Computed Drude plasma energy, lattice parameter a and phonon-limited resistivity at 300 K of crystals of space group F-43m that contain tungsten

Here we list Drude plasma energy, lattice parameter a and phonon-limited resistivity at 300 K for 6 crystals of space group F-43m that contain tungsten. The calculations used r2SCAN and were run in the unnamed plane-wave code.

```
crystal  Drude plasma energy (eV)  a (Å)  resistivity from phonons at 300 K (μΩ cm)
TaNbW2                        7.9  6.448                                          7
TaNbRuW                       3.5  6.365                                         18
TiTaRuW                       5.3  6.289                                         10
TaVRuW                        3.2  6.220                                         15
TiNiWMo                       4.7  6.145                                         50
AlNiWMo                       4.3  6.097                                         26
```

- Among these crystals, the lattice parameter a of TaNbW2 is largest, at 6.448 Å. The lattice parameter a of AlNiWMo is smallest, at 6.097 Å.
- The table shows a trend. Where the phonon-limited resistivity at 300 K is higher, the lattice parameter a is mostly smaller.
- Compare TaNbRuW and TiTaRuW. TaNbRuW has the higher phonon-limited resistivity at 300 K, 18 μΩ cm against 10 μΩ cm. But its lattice parameter a is larger, 6.365 Å against 6.289 Å.